## Computed band gaps for crystals that contain cadmium

The table lists the band gaps of 8 crystals that contain cadmium, calculated with PBEsol0 in the unnamed code. A relaxation with PBE precedes these calculations and supplies the crystal structures. Unlike the other columns, the mean atomic mass requires no calculation beyond the formula.

\begin{tabular}{lrr}
\hline
crystal & mean atomic mass (u) & band gap (eV) \\
\hline
MgCd2WO6 (I4/m) & 52.9 & 3.76 \\
ZnCd3Se3S (R3m) & 83.9 & 2.16 \\
CdCu2GeTe4 (I-4) & 102.8 & 0.95 \\
ZnCd2Se2S (I-4m2) & 80.0 & 2.25 \\
NbVZnCdO7 (P1) & 39.4 & 5.09 \\
V2Cd2O7 (C2/m) & 39.9 & 4.63 \\
Zn3CdS4 (P3m1) & 54.6 & 3.19 \\
V2MnCdO7 (C2) & 34.7 & 3.07 \\
\hline
\end{tabular}

In general, the band gap falls as the mean atomic mass rises, although not in every case. MgCd2WO6 departs from this tendency: its mean atomic mass is higher than that of V2MnCdO7 (52.9 u against 34.7 u), yet its band gap is larger (3.76 eV against 3.07 eV).